Lattice parameter a and minimum optical phonon frequency for crystals of space group Pmm2 that contain nitrogen

For 13 crystals of space group Pmm2 that contain nitrogen, lattice parameter a and minimum optical phonon frequency were calculated with PBE, using VASP.

| crystal | a (Å) | min. optical phonon at Γ (cm⁻¹) |
|---|---|---|
| YScAl2N4 | 3.0793 | −196.3 |
| Sc3GaN4 | 3.6272 | −78.4 |
| AlGaBiN | 3.3121 | 67.7 |
| Sc3InN4 | 3.7487 | 81.5 |
| Sc5In3N8 | 3.2593 | 100.1 |
| TaWN2 | 2.8930 | 133.5 |
| AlGaPN | 3.5098 | 148.1 |
| TaMoN2 | 2.8742 | 165.7 |
| ScAl3N4 | 3.1898 | 182.5 |
| Al3BN4 | 2.9782 | 205.2 |
| VWCN | 2.7717 | 234.1 |
| TaVN2 | 2.7912 | 235.7 |
| BC2N | 2.5380 | 699.6 |

Minimum optical phonon frequency ranges from −196.3 cm⁻¹ for YScAl2N4 to 699.6 cm⁻¹ for BC2N. The lattice parameter a and the minimum optical phonon frequency tend to move in opposite directions: a larger lattice parameter a mostly comes with a lower minimum optical phonon frequency. AlGaPN does not fit this trend. Its lattice parameter a is larger than that of YScAl2N4 (3.5098 Å against 3.0793 Å), yet its minimum optical phonon frequency is higher (148.1 cm⁻¹ against −196.3 cm⁻¹). ScAl3N4 and TaWN2 likewise go against the tendency. The lattice parameter a of ScAl3N4 is larger (3.1898 Å against 2.8930 Å), and still its minimum optical phonon frequency is higher (182.5 cm⁻¹ against 133.5 cm⁻¹). Mean minimum optical phonon frequency: 17.9 cm⁻¹ for the 5 crystals that contain scandium, 236.2 cm⁻¹ for the rest. Where the table shows a negative frequency, the mode is imaginary. The structure in this form is then not stable.